**Crystals that contain carbon and their effective hole mass and mean nearest-neighbour distance**

For 8 crystals that contain carbon, the effective hole mass and mean nearest-neighbour distance were calculated with rVV10. The program used was the unnamed code. The table below shows the results.

```
crystal        structure  hole mass (mₑ)  mean nearest-neighbour distance (Å)
Si3GeSn2C6         P-62m            0.57                                 1.89
CuH12C4Br2N20       P4nc            1.11                                 1.25
ZnH10C10N2F4      P2_1/c            4.02                                 1.24
Te2C              rutile            0.44                                 1.93
TeH4CN2             Pnma            1.64                                 1.20
H4CN2O           P-42_1m            4.76                                 1.09
Se2C                Pa-3            1.06                                 1.71
H4SeCN2             Pnma            1.08                                 1.17
```

- Among these crystals, the mean nearest-neighbour distance ranges from 1.09 Å for H4CN2O to 1.93 Å for Te2C.
- In general, the effective hole mass is smaller where the mean nearest-neighbour distance is larger, although there are exceptions.
- The tendency does not hold for ZnH10C10N2F4 and H4SeCN2. For ZnH10C10N2F4, the mean nearest-neighbour distance is 1.24 Å and the effective hole mass is 4.02 mₑ. For H4SeCN2, they are 1.17 Å and 1.08 mₑ. So ZnH10C10N2F4 has the larger mean nearest-neighbour distance but the larger effective hole mass.
- Although CuH12C4Br2N20 and ZnH10C10N2F4 are almost equal in mean nearest-neighbour distance (1.25 Å, 1.24 Å), they differ clearly in effective hole mass (1.11 mₑ, 4.02 mₑ).

These calculations say nothing about whether every crystal listed can actually be made. Some are known only from calculations.